## Calculated minimum direct gap and mean nearest-neighbour distance for crystals that contain caesium

We calculated minimum direct gap and mean nearest-neighbour distance for 7 crystals that contain caesium. The method was r2SCAN+D4 and the program was the unnamed code. The results are collected in the table below. The mean atomic mass is not a calculated result. It follows directly from the formula of each crystal.

\begin{tabular}{lrrrr}
\hline
crystal & structure & minimum direct gap (eV) & mean nearest-neighbour distance (Å) & mean atomic mass (u) \\
\hline
Cs4Br3Cl & Im-3m & 5.369 & 3.69 & 100.9 \\
CsCl & rock salt & 5.545 & 3.49 & 84.2 \\
Cs2BaSi4 & Ima2 & 1.495 & 2.87 & 73.6 \\
CsTe2O6 & R-3m & 1.005 & 2.07 & 53.8 \\
CsCN & Amm2 & 5.671 & 1.86 & 53.0 \\
CsClO3 & R3m & 5.767 & 1.84 & 43.3 \\
CsS2O6 & R-3m & 1.257 & 1.82 & 32.6 \\
\hline
\end{tabular}

If we sort the crystals by mean nearest-neighbour distance, they stand in the same order as when sorted by mean atomic mass. There is no exception.